Crystals that contain silicon, mean nearest-neighbour distance and Fermi velocity

Table of mean nearest-neighbour distance and Fermi velocity, calculated with revPBE in VASP, covering 7 crystals that contain silicon. The mean atomic mass is not a calculated result but follows from the formula.

```
crystal     structure  mean nearest-neighbour distance (Å)  mean atomic mass (u)  mean Fermi velocity (×10⁵ m/s)
SiGe        NiAs type                                2.660                  50.4                           11.37
NiMoSi   half-Heusler                                2.436                  60.9                            1.95
PdMoSi   half-Heusler                                2.574                  76.8                            1.88
WSiGe            I4mm                                2.656                  94.9                            4.68
W2SiC            R-3m                                2.281                 101.9                            4.87
IrMoSi   half-Heusler                                2.542                 105.4                            3.64
PtMoSi   half-Heusler                                2.571                 106.4                            2.29
```

Of all entries, SiGe shows the highest Fermi velocity (11.37 ×10⁵ m/s) and PdMoSi the lowest (1.88 ×10⁵ m/s). No clear trend links the mean nearest-neighbour distance to the Fermi velocity here.